## Crystals that contain magnesium: calculated volume per atom and net spin moment per atom

For 15 crystals that contain magnesium I computed volume per atom and net spin moment per atom at the PBE level in VASP. The table gives the values. The densities here are likely slightly too low, since PBE usually gives volumes slightly larger than measured.

```
crystal        structure  volume per atom (Å³)  net moment per atom (μB)
La2Mg17Mn4            Cm                  22.6                     0.299
MgMnO2               R3m                  13.0                     1.250
Y4MgCo             F-43m                  26.2                     0.000
Cs2Mg5V2Sn        I4/mmm                  33.6                     0.000
MgV2O4              Imma                  10.7                     0.571
Mg16Sc6Co7         Fm-3m                  18.4                     0.000
Mg3Ni20P6          Fm-3m                  11.7                     0.000
Mg3CdCo2Te6           Pm                  31.8                     0.441
Mg2Co3GeO6          P3m1                  10.1                     0.750
PrMg           CsCl type                  29.6                     1.355
MgNiSe2               Cm                  22.5                     0.120
MgNi6Si6          P6/mmm                  12.2                     0.000
MgCd2Cu3O6          P3m1                  13.1                     0.019
Mg3Ga7Fe2           C2/c                  17.1                     0.000
Ba4Ca3Mg13Ni4       P4/m                  28.4                     0.000
```

Comparing the volume per atom with the net spin moment per atom, I find no consistent pattern. Among the entries, 4 crystals contain oxygen. Their mean net spin moment per atom comes to 0.647 μB, while the remaining crystals give 0.201 μB.